For 12 crystals of space group Pm-3m, we calculated the formation energy, volume per atom and density with LDA, running Quantum ESPRESSO. Here is what came out. We did not calculate the mean atomic mass. It is simply worked out from the formula.

```
crystal    mean atomic mass (u)  formation energy (eV/atom)  volume per atom (Å³)  density (g/cm³)
YAg3B                     84.67                       0.059                16.771              8.4
MgNi3B                    42.24                      −0.272                10.783              6.5
Sc3PbB                    70.58                      −0.574                19.166              6.1
LaPb3Te4                 158.86                      −0.638                32.774              8.0
Sc3PbC                    70.82                      −0.796                17.730              6.6
BaPb3Se4                 134.35                      −0.881                29.305              7.6
Al8Pt5Ru3                 93.40                      −0.905                13.421             11.6
Ti4C3N                    30.19                      −1.288                 9.514              5.3
Zr4C3N                    51.87                      −1.290                12.274              7.0
Hf4C3N                    95.50                      −1.368                11.773             13.5
Zr3TiN4                   47.20                      −2.137                11.066              7.1
ScTi3N4                   30.57                      −2.206                 9.470              5.4
```

The volume per atom is largest for LaPb3Te4 and smallest for ScTi3N4, with values of 32.774 Å³ and 9.470 Å³. As a rough rule here, the larger the volume per atom, the higher the mean atomic mass. Sc3PbB and Hf4C3N go against this. The volume per atom of Sc3PbB is larger (19.166 Å³ versus 11.773 Å³), but its mean atomic mass, 70.58 u, is lower than the 95.50 u of Hf4C3N. A further exception is Sc3PbC compared with Al8Pt5Ru3. Although the volume per atom of Sc3PbC is larger (17.730 Å³ versus 13.421 Å³), its mean atomic mass is lower (70.82 u versus 93.40 u). In the series Ti4C3N 9.514 Å³, Zr4C3N 12.274 Å³, Hf4C3N 11.773 Å³, the steps down the group do not push the volume per atom consistently one way. Averaged over the 4 crystals that contain lead, the volume per atom is 24.744 Å³. The other crystals average 11.884 Å³.